**Computed minimum direct gaps for crystals that contain antimony**

Runs in VASP 6.6.1 with r2SCAN+rVV10 gave the minimum direct gaps of the 9 crystals that contain antimony listed in the table. The crystal structures had been relaxed with PBEsol before these calculations. Mean atomic mass was not a result of the runs. It was worked out from each formula.

| crystal | mean atomic mass (u) | minimum direct gap (eV) |
|---|---|---|
| AlIn2Sb2P (Imm2) | 88.52 | 0.468 |
| AlSb (zinc blende) | 74.37 | 2.051 |
| InSb (zinc blende) | 118.29 | 0.176 |
| GaAlSb2 (R3m) | 85.06 | 0.655 |
| BiSbSe3 (Pnma) | 113.53 | 1.085 |
| Al4Sb3P (R3m) | 63.02 | 0.627 |
| WSb2O6 (Aea2) | 58.15 | 1.412 |
| Cs2CuSbF6 (P4/mmm) | 56.51 | 0.169 |
| BaSrMg4Sb4 (P2/m) | 80.92 | 1.152 |

The largest minimum direct gap in the table was found for AlSb, at 2.051 eV. The smallest minimum direct gap was that of Cs2CuSbF6, at 0.169 eV. No clear relation between the minimum direct gap and the mean atomic mass was seen in this table.